Below are calculated values of the maximum atomic spin moment and formation energy for 6 crystals that contain arsenic, obtained with PBEsol in GPAW. The column of mean atomic masses is derived from the formulas, not from the calculations.

| crystal | mean atomic mass (u) | max. spin moment of an atom (μB) | formation energy (eV/atom) |
|---|---|---|---|
| Mn2Cu2AsP (P4mm) | 57.14 | 2.69 | -0.14 |
| MnAs (NiAs type) | 64.93 | 2.42 | -0.21 |
| VMnAs2Br2 (Pm) | 69.26 | 2.84 | -0.31 |
| Mn2Cu2SbAs (P4mm) | 72.27 | 3.20 | 0.08 |
| BaCoNiAs2 (I-4m2) | 80.96 | 0.59 | -0.64 |
| Ce2AsN (P3m1) | 92.29 | 0.71 | -0.85 |

Mn2Cu2SbAs stands out with the highest formation energy, 0.08 eV/atom, whereas the lowest value, -0.85 eV/atom, is found for Ce2AsN. The maximum atomic spin moment tends to follow the formation energy, being larger for most crystals whose formation energy is higher. A counterexample is Mn2Cu2AsP, whose formation energy (-0.14 eV/atom) is higher than that of VMnAs2Br2 (-0.31 eV/atom) but whose maximum atomic spin moment (2.69 μB) is smaller than the value for VMnAs2Br2 (2.84 μB).